We calculated the ionisation energy, minimum direct gap, electron affinity and mean nearest-neighbour distance of 15 films with (11-20) faces with r2SCAN as implemented in VASP 6.6.1, and the values are collected in the table.

| crystal | crystal structure | film | ionisation energy (eV) | minimum direct gap (eV) | electron affinity (eV) | mean nearest-neighbour distance (Å) |
|---|---|---|---|---|---|---|
| Ca3SeS2(11-20) | P-6m2 | 4.0 Å | 5.5 | 3.3 | 2.21 | 2.68 |
| NaYS2(11-20) | R-3m | 7.9 Å | 5.2 | 2.9 | 2.36 | 2.66 |
| MgCdSeS(11-20) | P3m1 | 6.2 Å | 6.2 | 2.8 | 3.45 | 2.47 |
| MgZnO2(11-20) | R3m | 4.9 Å | 5.6 | 2.7 | 3.13 | 1.89 |
| ScAlN2(11-20) | P3m1 | 6.7 Å | 4.5 | 2.6 | 1.85 | 1.89 |
| ZnCd4Te5(11-20) | R3m | 4.5 Å | 5.6 | 2.4 | 3.21 | 2.71 |
| LaCuO2(11-20) | R-3m | 7.6 Å | 3.7 | 2.4 | 1.35 | 1.92 |
| NaLaO2(11-20) | R-3m | 5.4 Å | 3.5 | 2.3 | 1.19 | 2.32 |
| Al4GaSb2As3(11-20) | R3m | 4.2 Å | 5.6 | 2.1 | 3.64 | 2.44 |
| GaAs(11-20) | wurtzite | 4.1 Å | 5.8 | 2.1 | 3.68 | 2.39 |
| GaInP2(11-20) | R3m | 10.0 Å | 5.5 | 1.6 | 4.13 | 2.39 |
| Sn2Pb3Se4S(11-20) | R3m | 4.2 Å | 4.8 | 1.6 | 3.24 | 2.75 |
| In4CdP4Se(11-20) | R3m | 8.4 Å | 5.5 | 1.5 | 3.97 | 2.52 |
| Ga2In3As5(11-20) | R3m | 8.4 Å | 5.2 | 1.3 | 3.88 | 2.51 |
| Sn3TeSe2(11-20) | P-3m1 | 8.7 Å | 4.7 | 1.0 | 3.77 | 2.80 |

A tendency was seen for the electron affinity to be smaller in crystals with a larger minimum direct gap. The trend was broken by MgCdSeS(11-20) and NaLaO2(11-20): although the minimum direct gap was larger for MgCdSeS(11-20) (2.8 eV) than for NaLaO2(11-20) (2.3 eV), the electron affinity of MgCdSeS(11-20) was larger, at 3.45 eV against 1.19 eV. Another exception concerned NaYS2(11-20) and LaCuO2(11-20). The minimum direct gap of NaYS2(11-20), 2.9 eV, was larger than the 2.4 eV of LaCuO2(11-20), whereas its electron affinity, 2.36 eV, was larger than the 1.35 eV found for LaCuO2(11-20). Grouping the crystals showed that the 3 that contain indium had an average minimum direct gap of 1.5 eV, while the remaining ones had an average of 2.4 eV.